# Maximum gap near the Fermi level and change in volume per atom for point defects in crystals that contain tantalum

For a first look at point defects in crystals that contain tantalum, the table shows the maximum gap near the Fermi level and change in volume per atom of 6 of them, as calculated with HISS in the unnamed plane-wave code.

| crystal | crystal structure | defect | max. gap near the Fermi level (eV) | change in volume (%) |
|---|---|---|---|---|
| TaGaO4 | P2/c | P-doped, cell of 24 atoms | 1.7 | 6.42 |
| Ta2VO6 | P4_2/mnm | S-doped, cell of 36 atoms | 2.2 | 2.84 |
| Ta2O5 | Cmmm | 3.33% Se | 3.0 | 0.37 |
| SrTa2O6 | P4/mmm | Nb-doped, cell of 36 atoms | 4.3 | -0.06 |
| GdTaO4 | C2/c | S-doped, cell of 24 atoms | 5.5 | 6.08 |
| YTaO4 | P2/c | Sr-doped, cell of 24 atoms | 5.6 | 4.40 |

The change in volume per atom runs from -0.06 % for Nb-doped SrTa2O6 up to 6.42 % for P-doped TaGaO4. For this set of crystals, there is no clear link between the maximum gap near the Fermi level and the change in volume per atom.